**Crystals with the fluorite structure: Fermi velocity and lattice parameter a**

The following table contains Fermi velocity and lattice parameter a for 13 crystals with the fluorite structure. The values were calculated with GPAW at the PBE level. Mean atomic masses are obtained from the formulas alone and were not calculated.

| crystal | mean Fermi velocity (×10⁵ m/s) | mean atomic mass (u) | a (Å) |
|---|---|---|---|
| VH2 | 3.286 | 18 | 4.2211 |
| MgO2 | 3.776 | 19 | 4.9607 |
| CoSi2 | 7.330 | 38 | 5.3723 |
| CoMo2 | 3.157 | 84 | 5.7356 |
| NiMo2 | 3.486 | 84 | 5.7501 |
| MoSi2 | 4.189 | 51 | 5.8618 |
| WSi2 | 4.823 | 80 | 5.9010 |
| TiAl2 | 4.078 | 34 | 6.2105 |
| IrSn2 | 7.287 | 143 | 6.4228 |
| HfSe2 | 5.242 | 112 | 6.5620 |
| ZrBr2 | 1.474 | 84 | 6.7199 |
| GeSn2 | 9.003 | 103 | 6.9755 |
| GePb2 | 7.421 | 162 | 7.2065 |

- The mean atomic mass is mostly higher where the lattice parameter a is larger.
- Against this trend, the mean atomic mass of TiAl2 (34 u) is lower than that of CoMo2 (84 u), even though the lattice parameter a of TiAl2 (6.2105 Å) is larger than that of CoMo2 (5.7356 Å).
- A further exception is given by WSi2 and NiMo2. The lattice parameter a of WSi2 (5.9010 Å) is larger than that of NiMo2 (5.7501 Å), yet the mean atomic mass of WSi2 (80 u) is lower than that of NiMo2 (84 u).
- Among the crystals listed, GePb2 has the largest lattice parameter a, at 7.2065 Å, and VH2 the smallest, at 4.2211 Å.